Listed below are the calculated change in volume per atom and distance to the site's neighbours of 9 arsenic-doped crystals. All values come from PBE calculations carried out in VASP.

| crystal | crystal structure | defect | change in volume (%) | mean distance to neighbours (Å) |
|---|---|---|---|---|
| NiMoSi | half-Heusler | As-doped, cell of 24 atoms | 0.8 | 2.462 |
| ZrHfTiN3 | P3m1 | As-doped, cell of 24 atoms | 6.0 | 2.494 |
| Si7C | P-43m | As-doped, cell of 32 atoms | 4.0 | 2.501 |
| SiGe3 | P3m1 | As-doped, cell of 32 atoms | 1.6 | 2.552 |
| GaInSbP | Pmm2 | As-doped, cell of 32 atoms | −1.4 | 2.589 |
| NbSnS2 | P6_3/mmc | As-doped, cell of 32 atoms | −0.5 | 2.707 |
| Sn2Pb3S5 | C2/m | As-doped, cell of 30 atoms | −0.7 | 2.942 |
| CaSe | rock salt | As-doped, cell of 32 atoms | 0.2 | 2.988 |
| Pb2SeS | Pmmn | As-doped, cell of 32 atoms | −1.2 | 3.000 |

Of all crystals listed, As-doped Pb2SeS has the largest distance to the site's neighbours (3.000 Å), while As-doped NiMoSi has the smallest (2.462 Å). Crystals with a larger change in volume per atom tend to have a smaller distance to the site's neighbours. The tendency does not hold for every pair. For As-doped CaSe, the change in volume per atom is larger than for As-doped GaInSbP (0.2 % and −1.4 %), but the distance to the site's neighbours is larger (2.988 Å and 2.589 Å). The 3 crystals that contain sulfur have a mean distance to the site's neighbours of 2.883 Å, while the others have a mean of 2.598 Å.